Crystals that contain bromine: calculated minimum optical phonon frequency and net spin moment per atom

For 10 crystals that contain bromine, the minimum optical phonon frequency and net spin moment per atom were calculated with rVV10. The program used was the unnamed code. The table below shows the results.

| crystal | structure | min. optical phonon at Γ (cm⁻¹) | net moment per atom (μB) |
|---|---|---|---|
| MnNiBr2Cl2 | C2/m | 85.39 | 1.167 |
| MnZnBr2Cl2 | C2/m | 59.30 | 0.833 |
| MgMnBr2Cl2 | C2/m | 78.26 | 0.833 |
| CrBr3 | R-3 | 70.32 | 0.750 |
| CrBr2 | C2/m | 65.61 | 1.333 |
| MnCoBr2Cl2 | C2/m | 67.76 | 1.324 |
| CrSBr | Pmmn | 70.90 | 1.000 |
| FeBr3 | R-3 | 56.84 | 0.000 |
| CoBr2 | CdI2 type | 94.39 | 1.000 |
| MnFePBr | Pmm2 | 94.88 | 0.965 |

The net spin moment per atom is largest for CrBr2, at 1.333 μB, and smallest for FeBr3, at 0.000 μB. Knowing the minimum optical phonon frequency of a crystal in this table does not tell us much about its net spin moment per atom.